**Effective hole mass, elastic constant C44 and effective electron mass for crystals of four elements**

For this exercise, 11 crystals of four elements were calculated with LDA in the unnamed plane-wave code, and the table gives their effective hole mass, elastic constant C44 and effective electron mass. No calculation is needed for the mean atomic mass, which is determined by the formula alone. The calculations say nothing about whether each of these crystals can be made. Some of them exist only on paper so far.

```
crystal	mean atomic mass (u)	hole mass (mₑ)	C44 (GPa)	electron mass (mₑ)
GaInSeS (R3m)	73.9	0.2	12	0.106
Mg6TeSe3S2 (P3m1)	47.9	0.5	13	0.209
MgZn4CdSe6 (P3m1)	72.7	0.3	17	0.099
ScAlGa2Se6 (R3)	68.5	0.8	23	0.319
Zn6TeSe3S2 (P3m1)	68.4	0.3	25	0.109
ScInCdO4 (R3m)	48.0	2.0	27	0.248
ScAlGa2S6 (R3)	40.4	1.1	32	0.462
Y2ScGaN4 (R-3m)	43.6	0.6	91	0.298
Sc2AlInO6 (R3)	32.8	1.8	94	0.490
ScAlGa2O6 (R3)	30.7	2.0	97	0.396
Y2ScInN4 (R-3m)	49.2	0.6	100	0.390
```

The elastic constant C44 ranges from 12 GPa for GaInSeS up to 100 GPa for Y2ScInN4. On the whole, a larger effective electron mass goes with a higher elastic constant C44 in this table. A case that runs against it is ScAlGa2Se6, whose effective electron mass of 0.319 mₑ exceeds the 0.248 mₑ of ScInCdO4, while its elastic constant C44 of 23 GPa is lower than the value for ScInCdO4, 27 GPa. The 5 crystals that contain selenium have a mean elastic constant C44 of 18 GPa. The others have a mean of 74 GPa.